The densities of states near the Fermi level shown in the table for 8 crystals that contain silicon are not measured but computed, using SCAN as implemented in GPAW 26.7.0. The structures used here were not relaxed with the same method but had been relaxed beforehand with PBEsol. Unlike the other columns, the mean atomic mass is not computed from the calculations. It is fixed by the formula alone.

```
crystal               mean atomic mass (u)  DOS within 0.2 eV of the Fermi level (states/eV per atom)
SiSn3 (P3m1)                            96                                                       0.07
Si2GeC (R3m)                            35                                                       0.22
NiSi (Pnma)                             43                                                       0.23
Ni3PtSi3Ge (Pm)                         66                                                       0.27
Si2Sn5C (P3m1)                          83                                                       0.29
LaNiPtSi2 (I4mm)                        90                                                       0.40
TiSi (Cmmm)                             38                                                       0.50
VRuSi (half-Heusler)                    60                                                       1.38
```

Knowing the mean atomic mass of a crystal in this table tells us little about its density of states near the Fermi level, since the two are not related in any evident way. VRuSi stands out with a density of states near the Fermi level of 1.38 states/eV per atom, the highest in the table, while the density of states near the Fermi level of SiSn3, at 0.07 states/eV per atom, is the lowest.